The table below lists the maximum shift of a host atom, defect formation energy and density of states near the Fermi level of 12 point defects in crystals that contain sulfur, calculated with rVV10 in the unnamed plane-wave code.

```
crystal     crystal structure                                                                      defect  max. shift of a host atom (Å)  defect formation energy (eV)  DOS within 0.4 eV of the Fermi level (states/eV per atom)
Pt5Se8S2                   Cm                                   S vacancy (site 1 of 2), cell of 29 atoms                           0.09                          1.83                                                       0.29
ReMo3TeS7                P3m1                                            F interstitial, cell of 37 atoms                           0.23                         -2.29                                                       0.15
Zr3PtTe4S4                 Pm                                   S vacancy (site 3 of 4), cell of 23 atoms                           0.07                          3.89                                                       0.38
NbWSeS3                    Cm                   Nb-on-W antisite (next to 3 S and 3 Se), cell of 24 atoms                           0.07                         -0.83                                                       0.54
TiMoSe2S2                P3m1                           Se-on-S antisite (next to 3 Mo), cell of 24 atoms                           0.04                          0.46                                                       0.30
GaNiS2Br2                Pmm2                                            S interstitial, cell of 25 atoms                           1.17                          0.73                                                       0.29
TaWSeS3                  P3m1                                           Cu interstitial, cell of 37 atoms                           0.23                          1.50                                                       0.46
NbMoS4                  P-6m2  S-on-Nb antisite, +3% biaxial strain in the (0001) plane, cell of 24 atoms                           0.14                          4.50                                                       0.22
TiNb2PtS8                P3m1                            Pt-on-S antisite (site 2 of 8), cell of 36 atoms                           0.16                          2.10                                                       0.43
Hf2TeSeS2                P3m1                                           Li interstitial, cell of 25 atoms                           0.23                         -1.23                                                       0.31
TaS2                      R3m                                            H interstitial, cell of 25 atoms                           0.05                         -0.44                                                       0.44
TaPt3Se4S4               P3m1                                  Pt vacancy (site 1 of 3), cell of 35 atoms                           0.27                          3.30                                                       0.48
```

The maximum shift of a host atom ranges from 0.04 Å for the Se-on-S antisite in TiMoSe2S2 to 1.17 Å for the S interstitial in GaNiS2Br2. The density of states near the Fermi level does not follow the maximum shift of a host atom in any clear way here. We treat the defects as neutral and take the pure elements as the source and sink for the exchanged atoms.